Calculated minimum direct gaps in crystals that contain zinc

Calculations with HSE06@PBE in GPAW gave minimum direct gaps for 12 crystals that contain zinc. The table collects the results. Before these calculations, all structures were relaxed with PBEsol. The mean atomic mass is not a calculated result. It follows from the formula.

| crystal | structure | minimum direct gap (eV) | mean atomic mass (u) |
|---|---|---|---|
| ZnPbS2 | P6_3mc | 1.6 | 84.17 |
| CaZnW2O8 | P2 | 5.1 | 50.09 |
| Mg2Zn3BeTe6 | P3m1 | 2.4 | 84.95 |
| ZnSiO3 | R3c | 5.7 | 28.29 |
| ZnCdSe2 | P-4m2 | 1.7 | 83.93 |
| ZnPbS2 | Pmmn | 1.5 | 84.17 |
| Zn2CdTe3 | P6_3mc | 1.7 | 104.33 |
| Zn6Te5Se | C2 | 2.1 | 92.44 |
| Mg4Zn3O7 | C2/m | 4.2 | 28.95 |
| MgZnO2 | R3m | 3.5 | 30.42 |
| MgZn2Te3 | Imm2 | 2.4 | 89.64 |
| Mg3Zn5O8 | Pm | 3.4 | 32.99 |

The minimum direct gap is largest for ZnSiO3 (5.7 eV). It is smallest for ZnPbS2 (Pmmn) (1.5 eV). A higher mean atomic mass mostly goes with a smaller minimum direct gap. This is a tendency, not a strict rule. One exception is Zn6Te5Se. Its mean atomic mass of 92.44 u exceeds the 84.17 u of ZnPbS2 (Pmmn). Its minimum direct gap, 2.1 eV, is nevertheless larger than the 1.5 eV of ZnPbS2 (Pmmn). Averaged over the 5 crystals that contain oxygen, the minimum direct gap is 4.4 eV. Averaged over the others, it is 1.9 eV.